### Calculated surface energy and mean nearest-neighbour distance of films that contain sulfur

Below are calculated values of the surface energy and mean nearest-neighbour distance for 12 films that contain sulfur. The method is PET-OMat-S, and the program is UPET.

| crystal | crystal structure | film | surface energy (J/m²) | mean nearest-neighbour distance (Å) |
|---|---|---|---|---|
| PbS(001) | rock salt | 15.0 Å | 0.2 | 2.86 |
| HgS(10-10) | wurtzite | 7.2 Å | 0.1 | 2.51 |
| ZnHgTeS(11-20) | P3m1 | 6.5 Å | 0.2 | 2.43 |
| TaTlS3(010) | Pnma | 3.5 Å | 0.1 | 2.41 |
| NaLiS2(010) | C2/m | 11.4 Å | 0.4 | 2.39 |
| NiSeS(001) | P2_1/c | 8.6 Å | 0.2 | 2.29 |
| ZnCuSeS(11-20) | P3m1 | 3.8 Å | 0.3 | 2.24 |
| FeAsS(010) | P2_1/c | 11.2 Å | 1.0 | 2.22 |
| Zn2BeSeS2(11-20) | P3m1 | 5.6 Å | 0.3 | 2.21 |
| FeS2(001) | Pa-3 | 10.7 Å | 1.0 | 2.18 |
| NiS2(110) | Pa-3 | 7.8 Å | 0.5 | 2.14 |
| ZrCS(010) | C2/m | 7.2 Å | 1.1 | 1.92 |

In most cases, a larger mean nearest-neighbour distance goes with a lower surface energy. Compare PbS(001) with TaTlS3(010). The mean nearest-neighbour distance is larger for PbS(001) (2.86 Å) than for TaTlS3(010) (2.41 Å). Still, the surface energy of PbS(001) is higher, at 0.2 J/m² against 0.1 J/m². Compare ZnCuSeS(11-20) with FeAsS(010). Their values of mean nearest-neighbour distance are close, at 2.24 Å and 2.22 Å. Their values of surface energy are not: 0.3 J/m² and 1.0 J/m². The mean nearest-neighbour distance of PbS(001) is 2.86 Å, the largest in the table. The mean nearest-neighbour distance of ZrCS(010) is 1.92 Å, the smallest.